### Calculated density and mean nearest-neighbour distance of crystals that contain oxygen

The values of density and mean nearest-neighbour distance in this table are calculated, not measured. They come from PET-MAD-S 1.6+D3(BJ) runs in UPET 0.3.1 for 9 crystals that contain oxygen. The mean atomic mass needs no calculation. The formula fixes it.

| crystal | structure | mean atomic mass (u) | density (g/cm³) | mean nearest-neighbour distance (Å) |
|---|---|---|---|---|
| Ba4Zr3TiO12 | Im-3m | 53.1 | 6.22 | 2.218 |
| NaLaZr2O6 | I-42m | 44.0 | 5.46 | 2.174 |
| Ba2TiSnO6 | Fm-3m | 53.7 | 6.71 | 2.163 |
| Mg3ZnO4 | R-3m | 25.3 | 4.53 | 2.095 |
| YTaO4 | P2/c | 55.6 | 7.61 | 1.970 |
| MgZnO2 | P3m1 | 30.4 | 4.33 | 1.962 |
| Bi2SeO5 | Aem2 | 72.1 | 7.57 | 1.932 |
| ZrSiO4 | P321 | 30.6 | 2.53 | 1.751 |
| ZnCO3 | R-3c | 25.1 | 4.50 | 1.448 |

In this table, the mean atomic mass tends to be higher where the density is higher. Mg3ZnO4 has a higher density than ZrSiO4, at 4.53 g/cm³ against 2.53 g/cm³. Yet its mean atomic mass is lower, at 25.3 u against 30.6 u. ZrSiO4 has heavier atoms, yet it is less dense than Mg3ZnO4. Its atoms take up more room, 20.0 Å³ per atom against 9.3 Å³. Density is mean atomic mass over volume per atom, so this accounts for the difference. The density is highest for YTaO4, with 7.61 g/cm³. It is lowest for ZrSiO4, with 2.53 g/cm³. The mean density is 4.45 g/cm³ for the 3 crystals that contain zinc. It is 6.02 g/cm³ for the remaining ones. Not every crystal here is known to be makeable. Some of them exist only as calculations.